# Calculated mean nearest-neighbour distances of crystals of space group P6_3/mmc

For 13 crystals of space group P6_3/mmc, the mean nearest-neighbour distances were calculated with PBE using Quantum ESPRESSO 7.5, and the results are given below. The mean atomic mass is not a calculated result but follows from the formula.

```
crystal  mean atomic mass (u)  mean nearest-neighbour distance (Å)
AlP                      29.0                                2.357
LiNbO2                   33.0                                2.135
MoB2                     39.2                                1.938
CaCuP                    44.9                                2.572
NbN                      53.5                                2.216
BaZrS3                   64.9                                2.742
YMgAg                    73.7                                3.004
Zr2InC                   77.3                                2.524
BaZrSe3                  93.1                                2.878
KMnI3                    94.9                                3.129
PbS                     119.6                                2.899
InNiAu                  123.5                                2.714
Ba3BiAs                 139.2                                3.294
```

The largest mean nearest-neighbour distance in the table belongs to Ba3BiAs, at 3.294 Å, and the smallest to MoB2, at 1.938 Å. Where the mean nearest-neighbour distance is larger, the mean atomic mass is mostly higher too. YMgAg and InNiAu go against this tendency. The mean nearest-neighbour distance of YMgAg is larger (3.004 Å against 2.714 Å), yet its mean atomic mass is lower: 73.7 u against 123.5 u. At nearly equal mean nearest-neighbour distance, 2.742 Å for BaZrS3 and 2.714 Å for InNiAu, the two crystals differ clearly in mean atomic mass, with 64.9 u and 123.5 u.